### A table of band gap and bulk modulus for crystals that contain barium

The table lists the band gap and bulk modulus of 8 crystals that contain barium, calculated with LDA in the unnamed plane-wave code. The mean atomic mass was not calculated with the method above. It follows from the chemical formula.

```
crystal                    band gap (eV)  bulk modulus (GPa)  mean atomic mass (u)
Ba3N (P6_3/mcm)                     0.00                  13                   106
BaS3 (P-42_1m)                      1.28                  47                    58
BaTiO3 (Amm2)                       2.03                 148                    47
BaTiO3 (R3m)                        2.15                 147                    47
Ba2CuO2Br (R-3m)                    2.19                  52                    75
BaZrO3 (cubic perovskite)           3.20                 175                    55
BaF2 (P6_3/mmc)                     5.89                  72                    58
BaLiF3 (cubic perovskite)           6.67                  93                    40
```

The highest bulk modulus belongs to BaZrO3, at 175 GPa, while Ba3N has the lowest, at 13 GPa. The bulk modulus and the mean atomic mass tend to move in opposite directions: a higher bulk modulus usually goes with a lower mean atomic mass. Compared with BaLiF3, BaZrO3 has a higher bulk modulus (175 GPa against 93 GPa) but a higher mean atomic mass (55 u against 40 u), which runs against the trend. On average, the bulk modulus is 130 GPa for the 4 crystals that contain oxygen and 56 GPa for the rest.

Band gaps calculated with LDA are usually smaller than measured ones.